Calculated lattice parameter c, lattice parameter b and mean nearest-neighbour distance for crystals of space group Iba2

We calculated lattice parameter c, lattice parameter b and mean nearest-neighbour distance for 6 crystals of space group Iba2. The runs used PET-OMAD-S in UPET 0.3.1. Results are in the table.

```
crystal  c (Å)  b (Å)  mean nearest-neighbour distance (Å)
GeSn      7.46   7.46                                2.575
SiSn      7.30   7.28                                2.486
SiGe      6.75   6.77                                2.380
GeB       6.12   6.34                                1.913
GeC       5.70   5.69                                1.748
SiC       5.41   5.46                                1.729
```

GeSn has the largest mean nearest-neighbour distance in the table, at 2.575 Å. SiC has the smallest, at 1.729 Å. No crystal changes place when the table is sorted by lattice parameter c instead of mean nearest-neighbour distance.